The table below lists the calculated distance to the site's neighbours and change in volume per atom of 6 point defects in crystals that contain nitrogen, obtained with MACE-MPA-0 in MACE 0.3.16.

<table>
<tr><th>crystal</th><th>crystal structure</th><th>defect</th><th>mean distance to neighbours (Å)</th><th>change in volume (%)</th></tr>
<tr><td>AlIn2N3</td><td>P3m1</td><td>Si-doped, cell of 36 atoms</td><td>1.86</td><td>0.0</td></tr>
<tr><td>AlGaB4N6</td><td>P3m1</td><td>Ge-doped, cell of 48 atoms</td><td>1.83</td><td>0.2</td></tr>
<tr><td>HfN</td><td>NiAs type</td><td>25% Zr, −3% biaxial strain in the (0001) plane</td><td>2.27</td><td>0.6</td></tr>
<tr><td>HfTi7N8</td><td>C2/m</td><td>12.5% O</td><td>2.25</td><td>0.8</td></tr>
<tr><td>ZrHfN2</td><td>P4/mmm</td><td>25% Pb, +1% biaxial strain in the (001) plane</td><td>2.36</td><td>2.1</td></tr>
<tr><td>Ti7C3N4</td><td>R3m</td><td>8.33% S</td><td>2.35</td><td>2.5</td></tr>
</table>

Among these crystals, ZrHfN2 with 25% Pb has the largest distance to the site's neighbours at 2.36 Å, while Ge-doped AlGaB4N6 has the smallest at 1.83 Å. Broadly, crystals with a larger distance to the site's neighbours also tend to have a larger change in volume per atom. Si-doped AlIn2N3 does not fit this tendency: its distance to the site's neighbours is larger than that of Ge-doped AlGaB4N6 (1.86 Å against 1.83 Å), yet its change in volume per atom is smaller (0.0 % against 0.2 %). On average, the distance to the site's neighbours comes to 2.29 Å for the 3 crystals that contain hafnium and to 2.01 Å for the others.